## Calculated shear modulus, maximum zone-centre phonon frequency without LO shift and elastic constant C44 of crystals that contain aluminium

The table lists the shear modulus, maximum zone-centre phonon frequency without LO shift and elastic constant C44 of 15 crystals that contain aluminium, calculated with EAM in LAMMPS 22 Jul 2025.

```
crystal        structure  shear modulus (GPa)  max. phonon at Γ, no LO shift (cm⁻¹)  C44 (GPa)
AlCoPt      half-Heusler                 17.0                                   269       13.9
Al6NiCuPt2          P3m1                 11.7                                   344       20.1
AlCu3Pt              R3m                 30.4                                   268       25.2
Al3Cu4Ag3           P3m1                 31.2                                   278       26.4
Al5Cu               R-3c                 32.4                                   304       27.4
Al2CoCu2             R3m                 29.7                                   298       30.1
Al3Cu3Ag             R3m                 30.3                                   289       31.8
AlCo2Cu             P3m1                 36.5                                   316       33.6
Al5Ni               R-3c                 40.4                                   400       40.8
AlAg7              Fm-3m                 30.3                                   229       45.3
Al2Co5Pt            R-3m                 53.5                                   337       46.5
Al4Pt               I4/m                 45.6                                   297       55.4
AlPd7              Fm-3m                 45.7                                   289       64.6
AlPt3         Cu3Au type                 60.8                                   274       75.1
AlCu8             I4/mmm                 51.0                                   284       83.2
```

In terms of maximum zone-centre phonon frequency without LO shift, Al5Ni (400 cm⁻¹) and AlAg7 (229 cm⁻¹) mark the two ends of the range. The maximum zone-centre phonon frequency without LO shift and the shear modulus of these crystals do not appear to be related in any systematic way. The 3 crystals that contain silver have a mean maximum zone-centre phonon frequency without LO shift of 265 cm⁻¹, compared with 307 cm⁻¹ for the rest.